We collect here the mean nearest-neighbour distance, Debye temperature, density and elastic constant C33 of 12 crystals of two elements. SevenNet-l3i5 calculations in SevenNet provide every value.

```
crystal  structure  mean nearest-neighbour distance (Å)  elastic Debye temperature (K)  density (g/cm³)  C33 (GPa)
CuIr     NiAs type                                2.667                         304.12            15.57     310.30
Th3Pb2      P4/mbm                                3.273                         143.37            11.48      79.40
Ni2Pd        P-3m1                                2.516                         367.29             9.78     328.74
MoN        WC type                                2.194                         531.80             8.87     674.41
Ta3S4       P6_3/m                                2.478                         301.20             8.28     186.32
Cr3B2       P4/mbm                                2.061                         757.85             6.52     374.96
Zr3C2         R-3c                                2.329                         454.31             6.29     292.23
Co2O3         R-3c                                1.932                         487.54             6.04     442.37
ZnTe        P6_422                                2.716                         201.62             6.01      76.57
La2O3        P-4m2                                2.420                         318.34             5.75     167.03
Ti5Se4        I4/m                                2.583                         313.04             5.54     132.99
SiSn     NiAs type                                2.852                         181.18             5.28      95.92
```

The elastic constant C33 ranges from 76.57 GPa for ZnTe to 674.41 GPa for MoN. Crystals with a higher elastic constant C33 tend to have a higher Debye temperature as well. One exception involves CuIr and La2O3. Although CuIr has the higher elastic constant C33, with 310.30 GPa against 167.03 GPa, its Debye temperature of 304.12 K is lower than that of La2O3, 318.34 K.